Calculated with HSE06@PBE in GPAW, the band gaps of 9 crystals of space group R-3 are collected in the table below. All calculations start from structures relaxed with r2SCAN. The mean atomic mass is not a calculated result but follows from the formula.

```
crystal,band gap (eV),mean atomic mass (u)
BaSnB2O6,5.7,37.4
MgSnB2O6,5.8,26.1
LiBiO3,2.7,52.8
CaSnB2O6,5.8,27.6
KAuC2N2,3.3,48.0
In2O3,2.6,55.5
SrSnB2O6,5.7,32.4
LiAsCl6,2.5,36.8
ZnGeO3,4.3,37.2
```

Where the mean atomic mass is higher, the band gap tends to be smaller. Against the tendency, KAuC2N2 has a higher mean atomic mass than LiAsCl6 (48.0 u against 36.8 u) and still a band gap that is larger, 3.3 eV against 2.5 eV.